Maximum gap near the Fermi level and defect formation energy were calculated for 6 oxygen vacancies with PBEsol in GPAW 26.7.0 and are collected below.

| crystal | crystal structure | defect | max. gap near the Fermi level (eV) | defect formation energy (eV) |
|---|---|---|---|---|
| Al2O3 | C2/m | O vacancy (site 3 of 3), cell of 29 atoms | 3.442 | 6.66 |
| Ba3Zr2HfO9 | Cmmm | O vacancy (site 1 of 4), cell of 29 atoms | 2.560 | 6.67 |
| SiGeO4 | Cmmm | O vacancy (next to 2 Ge and 1 Si), −1.5% biaxial strain in the (001) plane, cell of 23 atoms | 2.106 | 4.88 |
| K2TaNbO6 | Pm | O vacancy (site 2 of 5), cell of 29 atoms | 1.819 | 5.33 |
| Sr2TiSnO6 | I4/m | O vacancy (6-fold site), cell of 29 atoms | 1.670 | 4.58 |
| NaCuO | I4/mmm | O vacancy, cell of 35 atoms | 1.406 | 3.96 |

The O vacancy in Al2O3 has the largest maximum gap near the Fermi level in the table, 3.442 eV. The O vacancy in NaCuO has the smallest, 1.406 eV. Where the maximum gap near the Fermi level is larger, the defect formation energy is mostly higher too. Counterexample: maximum gap near the Fermi level of the O vacancy in Al2O3 is larger than that of the O vacancy in Ba3Zr2HfO9 (3.442 eV, 2.560 eV), yet the defect formation energy of the O vacancy in Al2O3 is lower (6.66 eV, 6.67 eV). The defects considered carry no charge, and their energies assume atoms exchanged with the pure elements.